Calculated gap between filled and empty levels, defect formation energy and maximum shift of a host atom for point defects in crystals that contain sulfur

For each of 10 point defects in crystals that contain sulfur, the table gives the gap between filled and empty levels, defect formation energy and maximum shift of a host atom as calculated with PBE in GPAW.

| crystal | crystal structure | defect | gap between filled and empty levels (eV) | defect formation energy (eV) | max. shift of a host atom (Å) |
|---|---|---|---|---|---|
| ZnS | P6_3mc | S vacancy (site 2 of 2), +2.4% biaxial strain in the (0001) plane, cell of 31 atoms | 1.59 | 3.646 | 0.66 |
| GaInCu2S4 | I-4 | Ga-on-In antisite, cell of 32 atoms | 0.29 | -0.274 | 0.14 |
| RbLuS2 | R-3m | S interstitial, cell of 29 atoms | 2.42 | 1.508 | 1.03 |
| HfSn2Se2S4 | – | Se-on-S antisite (site 3 of 4), sheet, cell of 27 atoms | 0.68 | 0.174 | 0.10 |
| SrS | rock salt | H interstitial, cell of 33 atoms | 0.67 | 1.937 | 0.06 |
| Pb2SeS | R-3m | S-on-Pb antisite, cell of 28 atoms | 0.30 | 2.399 | 0.45 |
| NbTl3Se2S2 | Fmm2 | S-on-Tl antisite (6-fold site), cell of 32 atoms | 0.04 | 1.587 | 1.11 |
| PbSnS2 | R-3m | Sn-on-Pb antisite, cell of 28 atoms | 0.11 | 0.273 | 0.05 |
| Cd2HgSeS2 | P3m1 | Se-on-Hg antisite, +1.6% biaxial strain in the (0001) plane, cell of 24 atoms | 0.29 | 1.642 | 0.15 |
| Ga2SeS | – | Ga vacancy (next to 1 Ga and 3 Se), sheet, cell of 35 atoms | 0.13 | 2.425 | 1.44 |

Sorting by gap between filled and empty levels does not bring the defect formation energy into any clear order. Values of gap between filled and empty levels range from 0.04 eV for the S-on-Tl antisite in NbTl3Se2S2 to 2.42 eV for the S interstitial in RbLuS2.

Energies are given for neutral defects, taking the pure elements as the source and sink of atoms.